Mean nearest-neighbour distance and formation energy of crystals of space group Amm2 that contain oxygen

For 10 crystals of space group Amm2 that contain oxygen, the mean nearest-neighbour distance and formation energy were calculated with SevenNet-l3i5+D3(BJ), using SevenNet 0.13.0, and the results are collected in the following table. The column of mean atomic mass is obtained from the formula of each crystal rather than from the calculations.

| crystal | mean atomic mass (u) | mean nearest-neighbour distance (Å) | formation energy (eV/atom) |
|---|---|---|---|
| Ba3PbO4 | 85 | 2.541 | -2.283 |
| KLaZr2O6 | 46 | 2.191 | -3.216 |
| Ba2ZrTiO6 | 51 | 2.138 | -3.248 |
| Ba2TiPbO6 | 63 | 2.135 | -2.482 |
| Sr2ZrTiO6 | 41 | 2.076 | -3.240 |
| BaSrTi2O6 | 42 | 2.074 | -3.209 |
| YTaPb2O6 | 78 | 2.063 | -2.345 |
| BaTi2PbO6 | 54 | 2.039 | -2.774 |
| Ca2ZrTiO6 | 32 | 1.999 | -3.162 |
| Rb2KTa3B2O12 | 48 | 1.857 | -2.671 |

Within this set, the highest formation energy belongs to Ba3PbO4 (-2.283 eV/atom), while the lowest formation energy is found for Ba2ZrTiO6 (-3.248 eV/atom). A higher formation energy is, for the most part, accompanied by a higher mean atomic mass. Ca2ZrTiO6 departs from this trend. Its formation energy is higher than that of Ba2ZrTiO6 (-3.162 eV/atom against -3.248 eV/atom), yet its mean atomic mass is lower (32 u against 51 u).